This section records the band gap and effective electron mass calculated for 10 crystals of space group R-3 that contain oxygen. All values came from PBE calculations carried out in Quantum ESPRESSO 7.5.

| crystal | band gap (eV) | electron mass (mₑ) |
|---|---|---|
| TiSn3O8 | 1.8 | 0.27 |
| KSbO3 | 2.6 | 0.45 |
| La3LuO6 | 3.9 | 0.59 |
| Li8PbO6 | 2.4 | 0.67 |
| MgCdC2O6 | 3.5 | 0.90 |
| Ca2LaRuO6 | 0.5 | 0.92 |
| Li8HfO6 | 5.5 | 1.54 |
| Ti3SnO8 | 1.6 | 1.57 |
| La3AlO6 | 4.0 | 1.93 |
| CdTiO3 | 3.0 | 2.22 |

Of the crystals in the table, Li8HfO6 had the largest band gap, at 5.5 eV, and Ca2LaRuO6 the smallest, at 0.5 eV. The values did not reveal any clear connection between the effective electron mass and the band gap. Although their effective electron mass was almost identical, 1.54 mₑ for Li8HfO6 and 1.57 mₑ for Ti3SnO8, the two differed clearly in band gap, with 5.5 eV against 1.6 eV.